Using LAMMPS 22 Jul 2025 with Stillinger-Weber, we calculated the surface energy and mean nearest-neighbour distance of 13 films that contain selenium, and the results are collected in the table.

| crystal | crystal structure | film | surface energy (J/m²) | mean nearest-neighbour distance (Å) |
|---|---|---|---|---|
| Zn2CdSe3(010) | Imm2 | 12.5 Å | 0.9 | 2.483 |
| ZnSe(110) | zinc blende | 16.2 Å | 1.0 | 2.455 |
| ZnCdHgSe3(11-20) | P3m1 | 10.5 Å | 0.7 | 2.536 |
| Zn3Hg2Se5(100) | Imm2 | 8.2 Å | 0.8 | 2.494 |
| ZnHg3Te2Se2(010) | Cm | 10.9 Å | 0.5 | 2.599 |
| Zn6Se5S(010) | Cm | 6.0 Å | 1.0 | 2.416 |
| Cd6TeSe2S3(10-10) | P31m | 19.5 Å | 0.8 | 2.564 |
| CdHgSeS(11-20) | R3m | 8.4 Å | 0.7 | 2.550 |
| ZnCd4Se2S3(100) | Imm2 | 8.2 Å | 0.9 | 2.481 |
| ZnCdSe2(11-20) | R3m | 8.4 Å | 0.8 | 2.493 |
| Zn2SeS(10-10) | P6_3mc | 10.3 Å | 0.9 | 2.381 |
| Hg3SeS2(010) | Cm | 19.0 Å | 0.6 | 2.552 |
| Cd4SeS3(010) | Cm | 10.6 Å | 0.9 | 2.537 |

Values of mean nearest-neighbour distance range from 2.381 Å for Zn2SeS(10-10) up to 2.599 Å for ZnHg3Te2Se2(010). Mean nearest-neighbour distance and surface energy tend to move in opposite directions here: where the mean nearest-neighbour distance is larger, the surface energy is usually lower. Consider Cd4SeS3(010) and ZnCdSe2(11-20). Although the mean nearest-neighbour distance of Cd4SeS3(010) is larger (2.537 Å against 2.493 Å), its surface energy is higher: 0.9 J/m² against 0.8 J/m². The comparison of Cd6TeSe2S3(10-10) with ZnCdHgSe3(11-20) runs against the tendency too: mean nearest-neighbour distance is 2.564 Å for Cd6TeSe2S3(10-10) and 2.536 Å for ZnCdHgSe3(11-20), so Cd6TeSe2S3(10-10) has the larger mean nearest-neighbour distance, but surface energy is 0.8 J/m² for Cd6TeSe2S3(10-10) and 0.7 J/m² for ZnCdHgSe3(11-20), which makes it higher for Cd6TeSe2S3(10-10). ZnCdHgSe3(11-20) and Cd4SeS3(010) have nearly the same mean nearest-neighbour distance (2.536 Å and 2.537 Å) but clearly different surface energy: 0.7 J/m² against 0.9 J/m².